## Table of minimum direct gap, electron affinity and ionisation energy for films that contain aluminium

The table lists the minimum direct gap, electron affinity and ionisation energy of 6 films that contain aluminium. All values were calculated with LDA in CP2K 2026.2. The geometries come from an earlier relaxation with PBEsol, a separate method.

```json
[
  {"crystal": "Al2In2As3P(010)", "crystal structure": "Cm", "film": "4.1 Å", "minimum direct gap (eV)": 1.94, "electron affinity (eV)": 3.8, "ionisation energy (eV)": 5.55},
  {"crystal": "Al2GaAs3(100)", "crystal structure": "I-4m2", "film": "4.0 Å", "minimum direct gap (eV)": 1.79, "electron affinity (eV)": 3.8, "ionisation energy (eV)": 5.57},
  {"crystal": "InAlSb2(11-20)", "crystal structure": "P3m1", "film": "8.9 Å", "minimum direct gap (eV)": 1.35, "electron affinity (eV)": 4.1, "ionisation energy (eV)": 5.06},
  {"crystal": "Al2Ga3Sb3As2(010)", "crystal structure": "Cm", "film": "8.4 Å", "minimum direct gap (eV)": 0.78, "electron affinity (eV)": 4.2, "ionisation energy (eV)": 4.96},
  {"crystal": "AlB3As2P2(010)", "crystal structure": "Cm", "film": "8.5 Å", "minimum direct gap (eV)": 0.46, "electron affinity (eV)": 4.9, "ionisation energy (eV)": 5.29},
  {"crystal": "Al5InAs3P3(010)", "crystal structure": "Cm", "film": "6.0 Å", "minimum direct gap (eV)": 0.36, "electron affinity (eV)": 5.2, "ionisation energy (eV)": 5.52}
]
```

In most cases, the crystal with the larger minimum direct gap has the smaller electron affinity.